For 7 films that contain gold, the density of states near the Fermi level and work function were calculated with PBE in VASP 6.6.1. The results follow.

```
crystal            crystal structure                     film  DOS within 0.2 eV of the Fermi level (states/eV per atom)  work function (eV)
Li2MgAu2Sn(10-10)                  –   8 Å, Mg at the surface                                                      0.363               3.978
AuSn(10-10)                NiAs type                   15.3 Å                                                      0.440               4.139
Au3Sn8Sb4(001)                     –  10 Å, Sb at the surface                                                      0.367               4.217
AuSn4(001)                         –  10 Å, Sn at the surface                                                      0.459               4.276
Na2Au3(100)                     Immm                    4.8 Å                                                      0.541               4.467
CoAu(110)                     P4/mmm                    5.9 Å                                                      1.351               4.892
Au2Pd(001)                    I4/mmm                   11.8 Å                                                      0.442               5.169
```

Of all entries, CoAu(110) has the highest density of states near the Fermi level, at 1.351 states/eV per atom. Li2MgAu2Sn(10-10) has the lowest, at 0.363 states/eV per atom. A higher density of states near the Fermi level generally goes with a larger work function. Compare Na2Au3(100) and Au2Pd(001). The density of states near the Fermi level is higher for Na2Au3(100) (0.541 states/eV per atom) than for Au2Pd(001) (0.442 states/eV per atom), while the work function is smaller for Na2Au3(100) (4.467 eV) than for Au2Pd(001) (5.169 eV). The 4 crystals that contain tin have a mean density of states near the Fermi level of 0.407 states/eV per atom, against 0.778 states/eV per atom for the others.